For 10 crystals of space group Cmcm that contain boron, the density, formation energy and volume per atom were calculated with PBE using the unnamed plane-wave code, and the results are collected in the table below.

```json
[
  {"crystal": "CoB", "density (g/cm³)": 7.42, "formation energy (eV/atom)": -0.3770, "volume per atom (Å³)": 7.805},
  {"crystal": "Fe2NiB3", "density (g/cm³)": 7.07, "formation energy (eV/atom)": -0.3424, "volume per atom (Å³)": 7.936},
  {"crystal": "CoNi2B3", "density (g/cm³)": 7.24, "formation energy (eV/atom)": -0.2877, "volume per atom (Å³)": 7.984},
  {"crystal": "FeB", "density (g/cm³)": 6.92, "formation energy (eV/atom)": -0.3792, "volume per atom (Å³)": 8.002},
  {"crystal": "Fe2WB3", "density (g/cm³)": 10.27, "formation energy (eV/atom)": -0.3016, "volume per atom (Å³)": 8.841},
  {"crystal": "Fe2PtB3", "density (g/cm³)": 10.52, "formation energy (eV/atom)": -0.1622, "volume per atom (Å³)": 8.928},
  {"crystal": "AlWB", "density (g/cm³)": 10.46, "formation energy (eV/atom)": -0.3028, "volume per atom (Å³)": 11.723},
  {"crystal": "GaWB", "density (g/cm³)": 12.35, "formation energy (eV/atom)": -0.1282, "volume per atom (Å³)": 11.853},
  {"crystal": "Re3B", "density (g/cm³)": 18.88, "formation energy (eV/atom)": -0.2045, "volume per atom (Å³)": 12.520},
  {"crystal": "Mo3B", "density (g/cm³)": 9.35, "formation energy (eV/atom)": -0.1897, "volume per atom (Å³)": 13.264}
]
```

As a general tendency, rather than a rule, the crystals with a higher density are also those with a larger volume per atom. The tendency does not hold for CoB and FeB. The density is 7.42 g/cm³ for CoB and 6.92 g/cm³ for FeB, but the volume per atom of CoB, 7.805 Å³, is smaller than the 8.002 Å³ of FeB. The relation used throughout is that density equals mean atomic mass over volume per atom. Expressed in u and Å³, this ratio is converted to g/cm³ by a factor of 1.6605. The largest volume per atom in the table belongs to Mo3B, at 13.264 Å³, while the smallest is that of CoB, at 7.805 Å³.